**A table of minimum direct gap and ionisation energy for films that contain silicon**

For 9 films that contain silicon, the table gives the minimum direct gap and ionisation energy. These are calculated values, obtained with rSCAN in VASP 6.6.1. Before these calculations, all structures had been relaxed with r2SCAN.

<table>
<tr><th>crystal</th><th>crystal structure</th><th>film</th><th>minimum direct gap (eV)</th><th>ionisation energy (eV)</th></tr>
<tr><td>Mg2Si(311)</td><td>antifluorite</td><td>22.9 Å</td><td>0.19</td><td>3.902</td></tr>
<tr><td>Si2SnN4(010)</td><td>P2_1/m</td><td>7.6 Å</td><td>0.29</td><td>5.831</td></tr>
<tr><td>ZrSiC2(11-20)</td><td>R3m</td><td>9.9 Å</td><td>1.08</td><td>3.741</td></tr>
<tr><td>Si3Sn(010)</td><td>Fmm2</td><td>9.6 Å, H-capped</td><td>1.16</td><td>4.696</td></tr>
<tr><td>Si2GeN4(010)</td><td>P2_1/m</td><td>7.4 Å</td><td>1.32</td><td>6.081</td></tr>
<tr><td>HfSiO4(010)</td><td>Cmmm</td><td>9.8 Å</td><td>1.71</td><td>7.104</td></tr>
<tr><td>LaTaSiGeO8(100)</td><td>I-4m2</td><td>10.4 Å</td><td>3.09</td><td>7.221</td></tr>
<tr><td>SiC(10-10)</td><td>wurtzite</td><td>10.7 Å, H-capped</td><td>3.51</td><td>5.171</td></tr>
<tr><td>SiGeO4(110)</td><td>C222_1</td><td>14.9 Å</td><td>4.94</td><td>8.669</td></tr>
</table>

The minimum direct gap is largest for SiGeO4(110), with 4.94 eV, and smallest for Mg2Si(311), with 0.19 eV. If you sort the crystals by ionisation energy, the minimum direct gap mostly increases along with it, though a few crystals break the pattern. Compare Si2SnN4(010) and Si3Sn(010). The ionisation energy is higher for Si2SnN4(010) (5.831 eV against 4.696 eV), but the minimum direct gap of Si2SnN4(010) is smaller (0.29 eV against 1.16 eV), contrary to the trend. Taking only the 3 crystals that contain oxygen, the mean minimum direct gap is 3.25 eV. The remaining crystals average 1.26 eV.